# Volume per atom and density for a set of crystals that contain oxygen

The volume per atom and density given here for 9 crystals that contain oxygen are calculated values (BLYP+D3(BJ), VASP 6.6.1). The mean atomic mass in the table is determined by the composition alone and is not an output of the calculations.

\begin{tabular}{lrrr}
\hline
crystal & mean atomic mass (u) & volume per atom (Å³) & density (g/cm³) \\
\hline
HfO2 (P2\_12\_12) & 70.2 & 10.91 & 10.68 \\
BaO2 (I4/mmm) & 56.4 & 17.22 & 5.44 \\
HfO2 (P2\_1/c) & 70.2 & 11.60 & 10.04 \\
SiO2 (I4/mmm) & 20.0 & 17.77 & 1.87 \\
CoO (rock salt) & 37.5 & 9.34 & 6.66 \\
BaZrO3 (cubic perovskite) & 55.3 & 15.08 & 6.09 \\
SrO (P6\_3/mmc) & 51.8 & 20.30 & 4.24 \\
ZnO (wurtzite) & 40.7 & 12.22 & 5.53 \\
CuO (C2/c) & 39.8 & 11.00 & 6.00 \\
\hline
\end{tabular}

The density ranges from 1.87 g/cm³ for SiO2 to 10.68 g/cm³ for HfO2 (P2_12_12). In general, the volume per atom is smaller where the density is higher. One deviation concerns HfO2 (P2_12_12) and CoO: with 10.68 g/cm³ against 6.66 g/cm³, HfO2 (P2_12_12) has the higher density, yet its volume per atom, 10.91 Å³, is larger than the 9.34 Å³ of CoO. The higher density of HfO2 (P2_12_12) relative to CoO despite its larger volume per atom is explained by the mean atomic mass: 70.2 u for HfO2 (P2_12_12) and 37.5 u for CoO. BaO2 and ZnO have nearly the same density (5.44 g/cm³ and 5.53 g/cm³) but clearly different values of volume per atom (17.22 Å³ and 12.22 Å³).